### Change in volume per atom and gap between filled and empty levels of sulfur-doped crystals that contain tellurium

Using GPAW with PBEsol, change in volume per atom and gap between filled and empty levels were calculated for 7 sulfur-doped crystals that contain tellurium. The table gives the results.

```
crystal       crystal structure                                                               defect  change in volume (%)  gap between filled and empty levels (eV)
Ga3CuAs2Te2               P-4m2                                            S-doped, cell of 32 atoms                  0.29                                      0.00
SrHfSb2Te2                 Pmm2  S-doped, −0.75% biaxial strain in the (100) plane, cell of 24 atoms                 -0.95                                      0.00
GeTe                        R3m                                            S-doped, cell of 32 atoms                 -1.11                                      0.36
CdTe                zinc blende                                            S-doped, cell of 32 atoms                 -1.90                                      0.64
Sc2Ge3Te3Se3               C2/m                                            S-doped, cell of 33 atoms                 -0.69                                      0.00
Ge2SnTe2Se                 P3m1                                            S-doped, cell of 24 atoms                 -0.76                                      0.31
GeSnTeSe                    R3m                                            S-doped, cell of 28 atoms                 -1.60                                      0.30
```

Broadly, where the change in volume per atom is larger, the gap between filled and empty levels is smaller. Not every pair fits. S-doped GeTe has -1.11 % for the change in volume per atom and S-doped GeSnTeSe has -1.60 %, but the gap between filled and empty levels of S-doped GeTe (0.36 eV) is larger than that of S-doped GeSnTeSe (0.30 eV).